The table lists the elastic constant C12, elastic constant C13 and Young's modulus of 9 crystals of three elements, calculated with PBE in VASP 6.6.1. The mean atomic mass was not a result of the calculations but followed from the chemical formula.

| crystal | C12 (GPa) | C13 (GPa) | mean atomic mass (u) | Young's modulus (GPa) |
|---|---|---|---|---|
| NaHgSb (P6_3/mmc) | 46 | 8 | 115.11 | 22.45 |
| ZnSiSe3 (R3c) | 68 | 31 | 66.08 | 25.29 |
| Cd3Se2S (I-4m2) | 28 | 42 | 87.87 | 42.07 |
| CdHg2S3 (P3m1) | 41 | 35 | 101.63 | 43.33 |
| CdHgS2 (P3m1) | 44 | 36 | 94.28 | 44.22 |
| Sc2PCl3 (P4/mmm) | 26 | 11 | 37.87 | 89.39 |
| MgOsO3 (R-3c) | 215 | 160 | 52.51 | 168.90 |
| ScHfRu2 (P4/mmm) | 97 | 92 | 106.40 | 209.18 |
| Co3IrSi4 (R3) | 160 | 156 | 60.17 | 253.65 |

Across the table, the elastic constant C13 and the Young's modulus mostly increased together. One deviation concerned Cd3Se2S and Sc2PCl3. Although Cd3Se2S had the higher elastic constant C13, with 42 GPa against 11 GPa, its Young's modulus (42.07 GPa) was lower than that of Sc2PCl3 (89.39 GPa). The elastic constant C13 ranged from 8 GPa for NaHgSb to 160 GPa for MgOsO3. For the 3 crystals that contain mercury, the mean elastic constant C13 came to 26 GPa. For the remaining crystals it came to 82 GPa.